**Table of band gaps for crystals that contain gallium**

The table contains 11 crystals that contain gallium together with their band gaps, which were calculated with r2SCAN+rVV10 in VASP 6.6.1. Before these calculations, all structures had been relaxed with r2SCAN+D3(BJ). The mean atomic mass was not calculated in the runs. It was worked out from the chemical formula.

| crystal | structure | band gap (eV) | mean atomic mass (u) |
|---|---|---|---|
| AlGa2B3N6 | P3m1 | 0.0 | 23.57 |
| GaB5P2N4 | Amm2 | 0.0 | 20.15 |
| ZnGa2SiO6 | P-6m2 | 0.0 | 32.89 |
| GaB2N3 | P-6m2 | 0.0 | 22.23 |
| NbGaSe2S2 | Pm | 0.2 | 64.12 |
| Ga4Te3Se | P3m1 | 0.7 | 92.58 |
| Ga3Te2Se | C2/m | 1.2 | 90.56 |
| GaInS2 | P-6m2 | 1.5 | 62.17 |
| Ga2SeS | P6_3mc | 1.6 | 62.62 |
| GaB3N4 | Imm2 | 1.9 | 19.77 |
| GaInS3 | Cmc2_1 | 2.3 | 56.14 |

With a mean atomic mass of 20.15 u, GaB5P2N4 was almost level with GaB3N4, which had 19.77 u. The band gap of the two, however, was 0.0 eV and 1.9 eV, a clear difference. No clear relation between mean atomic mass and band gap could be seen in this table. Splitting the table into the 4 crystals that contain sulfur and the rest gave a mean band gap of 1.4 eV for the first group and 0.5 eV for the second.